**Calculated outward shift of the neighbours and maximum shift of a host atom for point defects in crystals that contain magnesium**

For each of 8 point defects in crystals that contain magnesium, the table gives the outward shift of the neighbours and maximum shift of a host atom as calculated with PBE in VASP 6.6.1.

| crystal | crystal structure | defect | mean outward shift of neighbours (Å) | max. shift of a host atom (Å) |
|---|---|---|---|---|
| MgZnTe2 | P3m1 | Te vacancy (next to 4 Zn), cell of 31 atoms | -0.05 | 1.543 |
| LiMg3Ag4 | Im-3m | Ag-on-Mg antisite, cell of 32 atoms | 0.02 | 0.043 |
| CaMgH4 | P2_1/m | Ca-on-Mg antisite, cell of 24 atoms | 0.18 | 0.482 |
| MgZnCdO3 | Cm | Cd vacancy (site 1 of 2), cell of 35 atoms | 0.09 | 0.236 |
| MgNiF4 | Cmmm | Mg vacancy, cell of 23 atoms | 0.17 | 0.208 |
| Mg5Hg3 | P6_3/mcm | Hg-on-Mg antisite (5-fold site), cell of 32 atoms | -0.04 | 0.167 |
| MgZn3O4 | P-43m | Mg-on-Zn antisite, cell of 32 atoms | -0.02 | 0.024 |
| Mg2TeS | P-4m2 | Te vacancy, cell of 31 atoms | -0.36 | 0.370 |

Of all the entries, the Te vacancy in MgZnTe2 has the largest maximum shift of a host atom, at 1.543 Å. The smallest maximum shift of a host atom, 0.024 Å, is found for the Mg-on-Zn antisite in MgZn3O4. The data show no evident relation between the maximum shift of a host atom and the outward shift of the neighbours.